The values in the table were not taken from experiment but calculated with PBE in VASP: they gave the volume per atom and density of 13 crystals of space group P-62m that contain sulfur. The mean atomic mass needed no calculation of the kind described above, since it followed from the formula alone.

| crystal | volume per atom (Å³) | density (g/cm³) | mean atomic mass (u) |
|---|---|---|---|
| GaS5 | 17.6 | 3.6 | 38.3 |
| BeSn2S3 | 20.6 | 4.6 | 57.1 |
| GaBi2Sb3S | 27.3 | 7.7 | 126.4 |
| Mg2OsS6 | 17.2 | 4.6 | 47.9 |
| Bi3S5 | 23.2 | 7.0 | 98.4 |
| BaSr2S3 | 41.3 | 2.7 | 68.1 |
| Dy3GaS2 | 25.1 | 6.8 | 103.6 |
| Zn2S | 17.7 | 5.1 | 54.3 |
| Mg2BeS3 | 19.0 | 2.2 | 25.6 |
| Ga2PtS4 | 29.2 | 3.8 | 66.1 |
| Si5S | 15.1 | 3.2 | 28.7 |
| As5S | 20.0 | 5.6 | 67.8 |
| MgS5 | 22.9 | 2.2 | 30.8 |

We split the table into the 3 crystals that contain magnesium and the others. The mean density was 3.0 g/cm³ for the first group and 5.0 g/cm³ for the second. Crystals with a higher density mostly had a higher mean atomic mass as well, though the tendency was not strict. Comparing Mg2OsS6 with BaSr2S3 gave a counterexample. The density of Mg2OsS6, 4.6 g/cm³, was higher than that of BaSr2S3, 2.7 g/cm³, whereas its mean atomic mass, 47.9 u, was lower than the 68.1 u found for BaSr2S3. Although the atoms of BaSr2S3 were heavier on average, BaSr2S3 had the lower density. This followed from the volume per atom, 41.3 Å³ for BaSr2S3 and 17.2 Å³ for Mg2OsS6. Density is mean atomic mass over volume per atom, and the difference in volume outweighed the difference in mass.